This table holds calculated values of volume per atom, bulk modulus and Young's modulus for 10 crystals that contain hafnium. The calculations used PET-OMAD-S and were run in UPET.

| crystal | structure | volume per atom (Å³) | bulk modulus (GPa) | Young's modulus (GPa) |
|---|---|---|---|---|
| Hf4ZnAlGa5Ag | P-1 | 16.5 | 119 | 182 |
| ZrHf3N2 | Amm2 | 15.2 | 182 | 217 |
| Hf3Ti3Mo2N4 | C2 | 13.3 | 186 | 219 |
| HfNiSi | Pnma | 14.3 | 170 | 251 |
| HfSiO4 | I4_1/amd | 10.7 | 222 | 278 |
| Zr3Hf3WN7 | I4mm | 11.3 | 261 | 328 |
| Hf2TiN3 | P-3m1 | 10.7 | 247 | 373 |
| HfTaV2N4 | P3m1 | 9.6 | 294 | 397 |
| Hf2TiCN2 | Imm2 | 11.0 | 239 | 406 |
| Hf2TaC3 | I4/mmm | 11.7 | 255 | 422 |

Hf4ZnAlGa5Ag reaches the largest volume per atom in the table (16.5 Å³), while HfTaV2N4 has the smallest (9.6 Å³). Crystals with a higher bulk modulus mostly have a smaller volume per atom. Compare Hf2TaC3 and HfSiO4: the bulk modulus is 255 GPa for Hf2TaC3 and 222 GPa for HfSiO4, while the volume per atom is 11.7 Å³ and 10.7 Å³. Against the tendency, the volume per atom of Hf2TaC3 is larger. Likewise, Zr3Hf3WN7 has a higher bulk modulus than Hf2TiN3 (261 GPa against 247 GPa), and still its volume per atom is larger: 11.3 Å³ for Zr3Hf3WN7, 10.7 Å³ for Hf2TiN3.